### Calculated density, c-axis Drude plasma energy, Fermi velocity and c-axis product of resistivity and mean free path of crystals that contain copper

Calculated values of density, c-axis Drude plasma energy, Fermi velocity and c-axis product of resistivity and mean free path for 11 crystals that contain copper are collected in the table. The calculations used PBEsol in GPAW 26.7.0.

| crystal | structure | density (g/cm³) | c-axis Drude plasma energy (eV) | mean Fermi velocity (×10⁵ m/s) | c-axis product of resistivity and mean free path (×10⁻¹⁶ Ω m²) |
|---|---|---|---|---|---|
| InCuAuSb | P3m1 | 10.180 | 5.8 | 10.0 | 15.196 |
| AlCuAg2 | I-4m2 | 8.555 | 7.3 | 10.0 | 10.147 |
| AlCuAu2 | I-4m2 | 13.328 | 5.4 | 9.3 | 16.414 |
| AlCuAg | P3m1 | 7.518 | 8.1 | 9.2 | 9.173 |
| GaCu | P3m1 | 7.875 | 8.1 | 9.1 | 8.560 |
| Cu2Pd | I4/mmm | 10.314 | 7.1 | 8.5 | 8.916 |
| CuPt | WC type | 15.896 | 5.2 | 7.5 | 12.466 |
| Al2CuPt | P3m1 | 8.934 | 7.2 | 6.9 | 9.716 |
| CuAgIrRu | P3m1 | 13.786 | 5.0 | 4.7 | 13.725 |
| CuRh | P-3m1 | 10.801 | 5.6 | 3.3 | 8.038 |
| TiCu2Ag | I-4m2 | 8.424 | 2.8 | 2.8 | 19.273 |

With a density of 8.555 g/cm³ and 8.424 g/cm³, AlCuAg2 and TiCu2Ag are close, but their c-axis Drude plasma energy differs clearly, 7.3 eV against 2.8 eV. The density and the c-axis Drude plasma energy tend to move in opposite directions: a crystal whose density is higher usually has a lower c-axis Drude plasma energy. Compare Cu2Pd with TiCu2Ag: Cu2Pd has the higher density, 10.314 g/cm³ against 8.424 g/cm³, and still its c-axis Drude plasma energy (7.1 eV) is higher than that of TiCu2Ag (2.8 eV).